## Calculated work function and density of states near the Fermi level for films with (11-20) faces

This table covers work function and density of states near the Fermi level for 7 films with (11-20) faces. The numbers come from calculations. They were run in CP2K with optB88-vdW. The crystal structures were relaxed beforehand with PBE.

```
crystal           crystal structure   film  work function (eV)  DOS within 0.2 eV of the Fermi level (states/eV per atom)
Hf2Ti2CN3(11-20)               R-3m  6.3 Å               3.727                                                        0.5
TiS(11-20)                  WC type  8.2 Å               4.019                                                        0.8
InAg(11-20)                    P3m1  9.8 Å               4.078                                                        0.3
WMoC(11-20)                     R3m  7.5 Å               4.407                                                        0.7
Ga2SbP(11-20)                  R-3m  7.4 Å               4.450                                                        0.4
MoP(11-20)                  WC type  8.1 Å               4.800                                                        1.0
MoSiC2(11-20)                P6_3mc  4.7 Å               4.820                                                        0.4
```

The top value of the density of states near the Fermi level belongs to MoP(11-20): 1.0 states/eV per atom. The bottom value belongs to InAg(11-20): 0.3 states/eV per atom. There is no clear trend between the density of states near the Fermi level and the work function. High and low values are mixed.